Let's start with the table. It has 15 crystals of two elements, and the transverse speed of sound and Young's modulus for each come from calculations with MACE-MPA-0 in MACE.

| crystal | transverse speed of sound (km/s) | Young's modulus (GPa) |
|---|---|---|
| AcLa (P4/mmm) | 1.5 | 40.54 |
| PtSn2 (fluorite) | 1.5 | 64.86 |
| PdPt (P4/mmm) | 1.9 | 162.15 |
| LiPt8 (I4/mmm) | 1.9 | 189.79 |
| Ge7Pb (P3m1) | 2.2 | 75.46 |
| Co3Pt2 (C2/m) | 2.7 | 266.54 |
| SnC (wurtzite) | 2.7 | 129.95 |
| Co3Pd2 (I4/mmm) | 2.9 | 218.20 |
| Al4Ni3 (Cm) | 3.1 | 132.85 |
| MnFe7 (P-6m2) | 3.2 | 244.94 |
| NbMo7 (Im-3m) | 3.3 | 287.52 |
| CoTc3 (Cu3Au type) | 3.4 | 338.88 |
| SnO2 (P4_2/mnm) | 3.6 | 218.21 |
| FeCo (CsCl type) | 3.7 | 285.11 |
| Al2Ru (I4/mmm) | 4.3 | 280.02 |

Now compare transverse speed of sound with Young's modulus: crystals with a higher transverse speed of sound mostly have a higher Young's modulus too. Not every crystal fits, though. SnC has a transverse speed of sound of 2.7 km/s against 1.9 km/s for LiPt8, but its Young's modulus, at 129.95 GPa, is lower than the 189.79 GPa of LiPt8. We can write down one more exception with Al2Ru and CoTc3. The transverse speed of sound is higher for Al2Ru, 4.3 km/s compared with 3.4 km/s for CoTc3. For Young's modulus, though, the value of Al2Ru, 280.02 GPa, is lower than the value of CoTc3, 338.88 GPa.